### Summary of band gaps in crystals of space group P-4m2

For 6 crystals of space group P-4m2, we calculated the band gaps with G0W0@PBE, using ABINIT, and collect the results here. Geometries were relaxed with PBEsol before the runs reported here. Mean atomic masses come from the chemical formulas, not from the calculations.

```json
[
  {"crystal": "ScNbO4", "band gap (eV)": 2.96, "mean atomic mass (u)": 33.64},
  {"crystal": "YNbO4", "band gap (eV)": 2.77, "mean atomic mass (u)": 40.97},
  {"crystal": "LaNbO4", "band gap (eV)": 2.28, "mean atomic mass (u)": 49.30},
  {"crystal": "Zn2TeSe", "band gap (eV)": 1.65, "mean atomic mass (u)": 84.33},
  {"crystal": "ZrPCl", "band gap (eV)": 1.06, "mean atomic mass (u)": 52.55},
  {"crystal": "GaInN2", "band gap (eV)": 0.79, "mean atomic mass (u)": 53.14}
]
```

- Broadly, a larger band gap goes with a lower mean atomic mass in this set.
- Despite a band gap of 1.65 eV, larger than the 1.06 eV of ZrPCl, Zn2TeSe has a mean atomic mass of 84.33 u, which is higher than the 52.55 u of ZrPCl.
- In this set, the band gap is largest for ScNbO4 (2.96 eV) and smallest for GaInN2 (0.79 eV).
- Averaged over the 3 entries that contain niobium, the band gap is 2.67 eV. For the rest it is 1.17 eV.